**Mean nearest-neighbour distance and density in crystals of space group I-42d that contain oxygen**

For 10 crystals of space group I-42d that contain oxygen, the table gives the mean nearest-neighbour distance and density as calculated with PET-OMAD-S in UPET. The formula gives the mean atomic mass directly, independent of the calculations.

| crystal | mean nearest-neighbour distance (Å) | density (g/cm³) | mean atomic mass (u) |
|---|---|---|---|
| LiBO2 | 1.6009 | 2.9 | 12.4 |
| CO2 | 1.3937 | 3.2 | 14.7 |
| SiO2 | 1.6213 | 2.2 | 20.0 |
| ZnBeO2 | 1.7367 | 4.9 | 26.6 |
| GeO2 | 1.7544 | 3.6 | 34.9 |
| Zn2GeO4 | 1.8217 | 5.3 | 38.2 |
| MgCdO2 | 2.0320 | 5.0 | 42.2 |
| SnO2 | 1.9527 | 3.8 | 50.2 |
| GaAgO2 | 1.9752 | 6.5 | 52.4 |
| InCuO2 | 2.0598 | 6.4 | 52.6 |

Where the mean atomic mass is higher, the mean nearest-neighbour distance tends to be larger too. The tendency fails for CO2 against LiBO2: the mean atomic mass of CO2 is higher (14.7 u versus 12.4 u), and still its mean nearest-neighbour distance is smaller (1.3937 Å versus 1.6009 Å). Of all entries, InCuO2 shows the largest mean nearest-neighbour distance (2.0598 Å), while CO2 shows the smallest mean nearest-neighbour distance (1.3937 Å).